What follows is a table of 11 films that contain manganese, each given with its density of states near the Fermi level and net spin moment per atom. None of these figures was measured: they come from calculations with r2SCAN, carried out in the unnamed plane-wave code. Relaxation of the crystal structures preceded these calculations and was carried out with PBEsol.

```
crystal           crystal structure                    film  DOS within 0.2 eV of the Fermi level (states/eV per atom)  net moment per atom (μB)
MnFe2Co2(010)                  Imm2                   6.9 Å                                                        0.8                      2.54
Mn3Fe3Sn2(0001)                   –  8 Å, Fe at the surface                                                        1.0                      1.99
Mn2Ni3Pd(100)                     –  8 Å, Mn at the surface                                                        0.7                      1.82
Mn2PtRuP2(100)               Pmn2_1                   5.4 Å                                                        0.6                      1.25
MnGaNi2(100)                 I4/mmm                   7.5 Å                                                        0.6                      1.19
MnP(100)                       Pnma                  10.3 Å                                                        0.5                      1.11
MnFeB2(100)                       –  7 Å, Fe at the surface                                                        0.5                      1.00
CaMnBi2(100)                 P4/nmm                   6.8 Å                                                        0.6                      0.79
MnAlCoSn(110)                     –  8 Å, Sn at the surface                                                        0.5                      0.73
MnBe3(111)               Cu3Au type                   7.4 Å                                                        0.4                      0.49
MgMnMo2N4(11-20)              P-3m1                   4.3 Å                                                        0.4                      0.49
```

Read row by row, the table suggests that the net spin moment per atom mostly follows the density of states near the Fermi level upward. The tendency does not hold everywhere. For CaMnBi2(100), the density of states near the Fermi level is 0.6 states/eV per atom, above the 0.5 states/eV per atom of MnP(100), but the net spin moment per atom of CaMnBi2(100), 0.79 μB, is smaller than that of MnP(100), 1.11 μB. Averaged over the 3 crystals that contain iron, the net spin moment per atom is 1.84 μB. For the remainder, the average is 0.98 μB.